**Crystals of space group Pm-3m that contain selenium: longitudinal speed of sound, bulk modulus and lattice parameter a**

Calculated values of longitudinal speed of sound, bulk modulus and lattice parameter a for 12 crystals of space group Pm-3m that contain selenium follow. Method: SevenNet-0, program: SevenNet.

```
crystal	longitudinal speed of sound (km/s)	bulk modulus (GPa)	a (Å)
MgZn3Se4	4.426	68.27	5.42
Ca3SnSe	4.891	48.34	5.42
Mg3ZnSe4	4.942	67.87	5.49
CaMg3Se4	5.141	64.69	5.64
Zn4Te3Se	3.517	54.11	5.67
Ca3ZnSe4	4.521	52.09	5.83
Ca3MgSe4	4.719	49.57	5.86
Ge4Te3Se	4.293	61.55	5.94
Pb4SeS3	3.227	48.41	6.06
Pb4Se3S	3.013	44.02	6.17
Ca4Te3Se	4.194	43.11	6.31
Sr4Te3Se	3.570	34.03	6.63
```

Mean lattice parameter a: 6.14 Å for the 4 entries that contain tellurium, 5.74 Å for the rest. Where the bulk modulus is higher, the lattice parameter a is usually smaller. Compare Ge4Te3Se with Ca3SnSe: bulk modulus 61.55 GPa and 48.34 GPa, lattice parameter a 5.94 Å and 5.42 Å. Here the higher bulk modulus comes with the larger lattice parameter a.